## Calculated outward shift of the neighbours, maximum gap near the Fermi level and maximum shift of a host atom of point defects in crystals that contain oxygen

The table below gathers 8 point defects in crystals that contain oxygen and gives their outward shift of the neighbours, maximum gap near the Fermi level and maximum shift of a host atom, all calculated with PBE in VASP.

| crystal | crystal structure | defect | mean outward shift of neighbours (Å) | max. gap near the Fermi level (eV) | max. shift of a host atom (Å) |
|---|---|---|---|---|---|
| InGaZnO4 | R3m | Zn-on-In antisite, cell of 28 atoms | −0.036 | 1.2 | 0.1 |
| AlGaO3 | Cm | Ga-on-Al antisite (6-fold site), cell of 30 atoms | 0.064 | 2.9 | 0.1 |
| LiAg3O2 | Ibam | Li-on-Ag antisite (8-fold site), cell of 24 atoms | −0.231 | 0.8 | 0.2 |
| HfTi3O8 | P2 | Ti vacancy (site 2 of 3), cell of 23 atoms | 0.178 | 2.2 | 0.3 |
| BeCo2O3 | Imm2 | Be vacancy, cell of 29 atoms | 0.325 | 0.3 | 0.4 |
| Ba2HfTiO6 | P4mm | O vacancy (next to 1 Ti), cell of 29 atoms | 0.393 | 2.2 | 0.4 |
| K6Si2O7 | P2_1/c | K vacancy (site 1 of 3), cell of 29 atoms | 0.165 | 3.6 | 0.5 |
| PbTiO3 | P4mm | Ti vacancy, cell of 29 atoms | 1.083 | 1.0 | 1.4 |

The largest maximum gap near the Fermi level in the table belongs to the K vacancy in K6Si2O7, at 3.6 eV, while the Be vacancy in BeCo2O3 sits at the other end with 0.3 eV. The maximum gap near the Fermi level and the outward shift of the neighbours show no clear connection in this table.